## Surface energy and mean nearest-neighbour distance of films that contain arsenic: calculated values

The table lists 11 films that contain arsenic together with their surface energy and mean nearest-neighbour distance. All values were calculated with SevenNet-l3i5 in SevenNet.

| crystal | crystal structure | film | surface energy (J/m²) | mean nearest-neighbour distance (Å) |
|---|---|---|---|---|
| BAs(110) | zinc blende | 8.5 Å | 1.027 | 2.04 |
| CoNiAs2(11-20) | P-3m1 | 5.4 Å | 1.015 | 2.31 |
| Al2AsP(11-20) | R3m | 9.9 Å | 0.758 | 2.38 |
| GaAs(10-10) | wurtzite | 3.5 Å | 0.391 | 2.40 |
| Ga3InAs2P2(010) | Cm | 10.0 Å | 0.584 | 2.41 |
| Ga4As3P(11-20) | R3m | 10.1 Å | 0.573 | 2.42 |
| CaCo2As2(101) | I4/mmm | 11.2 Å | 0.743 | 2.44 |
| Ga4SbAs3(010) | Cm | 6.1 Å | 0.464 | 2.47 |
| Al3In2As5(100) | I-4m2 | 6.2 Å | 0.564 | 2.52 |
| In5As4P(100) | I-4m2 | 4.3 Å | 0.389 | 2.62 |
| CaYAsS(110) | P4/mmm | 11.4 Å | 0.531 | 2.84 |

The surface energy ranges from 0.389 J/m² for In5As4P(100) to 1.027 J/m² for BAs(110). So BAs(110) has the highest value, and In5As4P(100) has the lowest. Compare any two crystals in the table. In most cases, the one with the higher surface energy has the smaller mean nearest-neighbour distance. An exception to the trend: CaCo2As2(101) has a higher surface energy than GaAs(10-10) (0.743 J/m² against 0.391 J/m²), but a larger mean nearest-neighbour distance (2.44 Å against 2.40 Å). Split the table into two groups. The 4 crystals that contain gallium have a mean surface energy of 0.503 J/m². The others have a mean of 0.718 J/m².